The following table gives mean nearest-neighbour distance, lattice parameter b, density and formation energy for 6 crystals of space group Pm that contain tin. Each value is a calculated one. The method is optB88-vdW, and the program is SIESTA.

| crystal | mean nearest-neighbour distance (Å) | b (Å) | density (g/cm³) | formation energy (eV/atom) |
|---|---|---|---|---|
| Ni2Pd4Ge2Sn | 2.5078 | 3.61 | 9.7 | −0.352 |
| Ni2Pd4GeSn2 | 2.5107 | 4.00 | 9.7 | −0.296 |
| W2Sn2Te7Se | 2.7509 | 3.77 | 7.1 | −0.003 |
| Zn2CdSnO4 | 2.0500 | 3.36 | 6.3 | −1.510 |
| GeSn2N4 | 1.9812 | 3.37 | 5.6 | 0.115 |
| Sn4Se3S5 | 2.6805 | 3.83 | 4.8 | −0.493 |

The lattice parameter b ranges from 3.36 Å for Zn2CdSnO4 to 4.00 Å for Ni2Pd4GeSn2. The mean nearest-neighbour distance tends to follow the lattice parameter b. When the lattice parameter b is larger, the mean nearest-neighbour distance is mostly larger. Ni2Pd4GeSn2 and W2Sn2Te7Se break the pattern. The lattice parameter b is 4.00 Å for Ni2Pd4GeSn2 and 3.77 Å for W2Sn2Te7Se. The mean nearest-neighbour distance is 2.5107 Å for Ni2Pd4GeSn2 and 2.7509 Å for W2Sn2Te7Se, so that of Ni2Pd4GeSn2 is smaller.